The minimum direct gap and volume per atom of 14 crystals of four elements are collected here. Each value is the result of a calculation with PBEsol in VASP 6.6.1.

```
crystal	minimum direct gap (eV)	volume per atom (Å³)
ZrHf2GeO8 (I-42m)	4.35	10.7
Ti2SnPb3O9 (Pmm2)	1.99	13.0
LaY2ScO6 (P3m1)	3.78	13.3
TaBi2SbO8 (P2/c)	2.55	15.7
La2LuScO6 (Pm)	3.61	16.0
KScSiO4 (P6_3)	4.35	16.8
Cs2SrV4O12 (P4/mmm)	2.58	18.3
Li2AlInS4 (I-4)	2.89	20.9
HfGePbO6 (P2)	2.10	21.9
GaCdSbS4 (I-4)	1.33	24.5
AlGa2Sb2As (P3m1)	0.19	26.9
Zn2GaCuTe4 (I-42m)	0.70	27.4
GaTlTeSe (Fmmm)	0.22	27.6
ZnInSbTe (R3m)	0.15	31.5
```

The volume per atom is largest for ZnInSbTe, at 31.5 Å³, and smallest for ZrHf2GeO8, at 10.7 Å³. Crystals with a larger minimum direct gap tend to have a smaller volume per atom. Not every crystal fits. KScSiO4 has the larger minimum direct gap (4.35 eV, against 1.99 eV for Ti2SnPb3O9) but the larger volume per atom (16.8 Å³, against 13.0 Å³). The tendency also fails for Li2AlInS4 and TaBi2SbO8. With 2.89 eV against 2.55 eV, Li2AlInS4 has the larger minimum direct gap, but its volume per atom is larger: 20.9 Å³ compared with 15.7 Å³ for TaBi2SbO8. Of the crystals listed, 3 contain tellurium. Their mean volume per atom is 28.8 Å³, while the remaining crystals average 18.0 Å³.